For 17 crystals that contain scandium, the table reports the effective hole mass and band gap as calculated with PBEsol in SIESTA. The geometries rest on a prior relaxation with r2SCAN, a different method from the one used for the values. The formula gives the mean atomic mass directly. It is not an outcome of the calculations.

| crystal | hole mass (mₑ) | band gap (eV) | mean atomic mass (u) |
|---|---|---|---|
| La2YSc3O9 (P3m1) | 3.765 | 3.0 | 43.0 |
| ScNbO4 (Cmmm) | 2.055 | 2.0 | 33.6 |
| YScNb2O8 (P2) | 1.918 | 3.5 | 37.3 |
| LaSc2SbO6 (R32) | 1.723 | 1.1 | 44.7 |
| ScTa3O9 (Pnma) | 1.623 | 2.6 | 56.3 |
| MgScGaO4 (R3m) | 1.484 | 3.2 | 29.0 |
| ScAlO3 (cubic perovskite) | 0.640 | 1.5 | 24.0 |
| Y2ScAlN4 (Cm) | 0.589 | 0.5 | 38.2 |
| Sc2AlIn3N6 (C2/m) | 0.542 | 1.6 | 45.4 |
| YSc2Ga2N5 (R3m) | 0.485 | 0.4 | 38.8 |
| Sc3GaN4 (C2/c) | 0.484 | 0.6 | 32.6 |
| YSc4InN6 (C2/m) | 0.452 | 0.7 | 39.0 |
| La2ScAlSe6 (Fm-3m) | 0.407 | 0.8 | 82.4 |
| Sc3AlN4 (Pm) | 0.394 | 0.9 | 27.2 |
| Y2ScInN4 (P4mm) | 0.357 | 0.3 | 49.2 |
| ScGa3C3 (P6_3/mmc) | 0.328 | 0.3 | 41.5 |
| Sc2AlInN4 (Cmmm) | 0.289 | 0.8 | 36.0 |

As a rule, the effective hole mass is larger where the band gap is larger, with some exceptions. One exception involves Sc3AlN4 and Y2ScAlN4. The band gap of Sc3AlN4 (0.9 eV) exceeds that of Y2ScAlN4 (0.5 eV), while its effective hole mass (0.394 mₑ) is smaller than that of Y2ScAlN4 (0.589 mₑ). The 7 crystals that contain oxygen have a mean effective hole mass of 1.887 mₑ, the others a mean of 0.433 mₑ. The effective hole mass ranges from 0.289 mₑ for Sc2AlInN4 to 3.765 mₑ for La2YSc3O9.